For 7 crystals that contain titanium, the minimum direct gaps given here were calculated with WC, using ABINIT 10.8.3. The calculations start from structures that had already been relaxed at the PBEsol level. The mean atomic mass is included for reference. It is derived from the composition, not calculated.

```
crystal,structure,mean atomic mass (u),minimum direct gap (eV)
HfTiPb2O6,P4/mmm,74,1.66
Sr2TiPbO6,I4/m,53,1.71
BaTiO3,P4mm,47,2.21
CaTiO3,P4mm,27,2.82
SrTi2GeO6,P4/mmm,35,2.17
Sr2TiPbO6,P4/mmm,53,1.65
SrTiO3,P4mm,37,2.25
```

In general, a larger minimum direct gap goes together with a lower mean atomic mass in this set, although the relation is not strict. An exception is HfTiPb2O6 compared with Sr2TiPbO6 (P4/mmm): its minimum direct gap is larger, 1.66 eV against 1.65 eV, yet its mean atomic mass, 74 u, is higher than the 53 u of Sr2TiPbO6 (P4/mmm). A similar minimum direct gap does not imply a similar mean atomic mass: HfTiPb2O6 and Sr2TiPbO6 (P4/mmm), at 1.66 eV and 1.65 eV, have mean atomic mass values of 74 u and 53 u. The minimum direct gap decreases monotonically through the series CaTiO3 2.82 eV, SrTiO3 2.25 eV, BaTiO3 2.21 eV, in which one element descends its group. For the subset of 3 crystals that contain lead, the average minimum direct gap amounts to 1.67 eV, whereas the other crystals give an average of 2.36 eV.